**Band gap, layer spacing, mean nearest-neighbour distance and interlayer binding energy of sheets that contain sulfur**

The following table contains calculated values: the band gap, layer spacing, mean nearest-neighbour distance and interlayer binding energy of 8 sheets that contain sulfur, obtained with rev-vdW-DF2 in Quantum ESPRESSO 7.5.

\begin{tabular}{lrrrrr}
\hline
crystal & form & band gap (eV) & layer spacing (Å) & mean nearest-neighbour distance (Å) & binding energy of the two layers (J/m²) \\
\hline
TaS2 & parallel, S over a hollow & 0.000 & 6.09 & 2.4761 & 0.371 \\
NiSO & turned 180°, O over O & 0.000 & 4.50 & 2.0500 & 0.604 \\
SnTeS & parallel, Te over Sn & 0.000 & 6.37 & 2.7561 & 0.316 \\
SnSeS & parallel, Se over S & 0.647 & 6.82 & 2.6446 & 0.161 \\
HfSeS & turned 180°, Se over Hf & 0.768 & 6.12 & 2.5885 & 0.272 \\
MoSeS & parallel, S over a hollow & 0.806 & 6.36 & 2.4545 & 0.347 \\
In2SeS & turned 180°, S over Se & 1.150 & 9.05 & 2.6040 & 0.152 \\
WS2 & turned 180°, S over S & 1.655 & 6.79 & 2.4163 & 0.236 \\
\hline
\end{tabular}

- The highest interlayer binding energy is found for NiSO and the lowest for In2SeS.
- On the whole, the crystals with the larger layer spacing are those with the lower interlayer binding energy.
- An exception is SnTeS. Its layer spacing of 6.37 Å exceeds the 6.12 Å of HfSeS, but its interlayer binding energy, 0.316 J/m², is higher than that of HfSeS, 0.272 J/m².
- The 4 crystals that contain selenium have a mean interlayer binding energy of 0.233 J/m², while the others have one of 0.382 J/m².